**Data on Poisson's ratio, lattice parameter b and bulk modulus for crystals of space group P2/m that contain sulfur**

Calculations with MACE-MPA-0+D3(BJ) in MACE 0.3.16 supplied the Poisson's ratio, lattice parameter b and bulk modulus shown here for 9 crystals of space group P2/m that contain sulfur.

| crystal | Poisson's ratio | b (Å) | bulk modulus (GPa) |
|---|---|---|---|
| PtSnSe2S2 | 0.29 | 3.717 | 54 |
| ZrHf2SnS8 | 0.27 | 3.626 | 45 |
| ZrSnS4 | 0.28 | 3.646 | 47 |
| TiPtSe2S2 | 0.26 | 3.524 | 36 |
| ZrPtS4 | 0.31 | 3.625 | 51 |
| HfPtS4 | 0.30 | 3.593 | 50 |
| ZrHf2TiS8 | 0.26 | 3.557 | 45 |
| PtSnS4 | 0.27 | 3.620 | 51 |
| TiPtS4 | 0.28 | 3.484 | 40 |

In general, a higher bulk modulus goes with a larger lattice parameter b in this table. For HfPtS4 (bulk modulus 50 GPa, lattice parameter b 3.593 Å) and ZrHf2SnS8 (bulk modulus 45 GPa, lattice parameter b 3.626 Å), the tendency fails: the higher bulk modulus belongs to HfPtS4, yet its lattice parameter b is smaller. The comparison of PtSnS4 with ZrSnS4 runs against the tendency too: bulk modulus is 51 GPa for PtSnS4 and 47 GPa for ZrSnS4, so PtSnS4 has the higher bulk modulus, but lattice parameter b is 3.620 Å for PtSnS4 and 3.646 Å for ZrSnS4, which makes it smaller for PtSnS4. Of the entries, 3 contain titanium. Their mean lattice parameter b is 3.522 Å, against 3.638 Å for the remainder.